### Results for crystals of space group Cmmm that contain molybdenum, mean nearest-neighbour distance and density

Calculated mean nearest-neighbour distance and density are given for 18 crystals of space group Cmmm that contain molybdenum. The calculations were done with SevenNet-0 in SevenNet.

```
crystal   mean nearest-neighbour distance (Å)  density (g/cm³)
MoTe2O9                                 1.927             4.54
MoSiO4                                  1.835             5.31
TaMo                                    2.758            13.55
W5Mo                                    2.756            17.35
NbMo                                    2.788             9.22
MoSnO4                                  2.045             6.22
WMo                                     2.713            14.41
TaWMo                                   2.753            15.25
Nb3MoO8                                 2.046             5.60
TiMo                                    2.679             7.44
ThMoB4                                  2.062             8.99
Re2MoO9                                 1.895             5.60
WMoSi4                                  2.609             7.94
NbV2MoO8                                1.988             5.09
Cr3MoO8                                 1.946             4.93
WMo3                                    2.729            12.23
ZrTaMo                                  2.772            10.89
TaV2MoO8                                1.988             6.19
```

Of all entries, the mean nearest-neighbour distance of NbMo is largest (2.788 Å). That of MoSiO4 is smallest (1.835 Å). On the whole, the density is higher in crystals whose mean nearest-neighbour distance is larger. The trend is not without exceptions. Against this tendency, the density of NbMo (9.22 g/cm³) is lower than that of WMo (14.41 g/cm³), although NbMo has a larger mean nearest-neighbour distance (2.788 Å against 2.713 Å). W5Mo and NbMo have nearly the same mean nearest-neighbour distance: 2.756 Å and 2.788 Å. Their density differs clearly, 17.35 g/cm³ against 9.22 g/cm³.